## Crystals that contain molybdenum: electron mean free path at 300 K and minimum optical phonon frequency

Here are the calculated electron mean free path at 300 K and minimum optical phonon frequency of 10 crystals that contain molybdenum. Method: PBEsol, run in the unnamed code.

| crystal | electron mean free path at 300 K (nm) | min. optical phonon at Γ (cm⁻¹) |
|---|---|---|
| HfMoSi (Ima2) | 6.5 | 122.99 |
| HfMoSi (P3m1) | 4.0 | 127.02 |
| ZrMo2 (cubic Laves) | 9.4 | 170.80 |
| TaWMo2As4 (Pmm2) | 6.4 | 77.63 |
| Al2RuMo5 (P-4m2) | 6.0 | 137.40 |
| TiMo3 (Immm) | 11.4 | 190.00 |
| TiTaMo4 (Cmmm) | 14.8 | 159.55 |
| HfNbMo2N4 (P2/m) | 3.8 | 111.47 |
| Ta2Mo2CN (I-4m2) | 4.7 | 147.27 |
| Ti2RuMo (Heusler) | 6.9 | 183.30 |

The electron mean free path at 300 K and the minimum optical phonon frequency mostly go together: a longer electron mean free path at 300 K usually means a higher minimum optical phonon frequency. HfMoSi (Ima2) is an exception. Its electron mean free path at 300 K is longer than that of Ta2Mo2CN (6.5 nm against 4.7 nm), but its minimum optical phonon frequency is lower (122.99 cm⁻¹ against 147.27 cm⁻¹). These calculations do not show whether all of these crystals can be made. Some exist only on paper.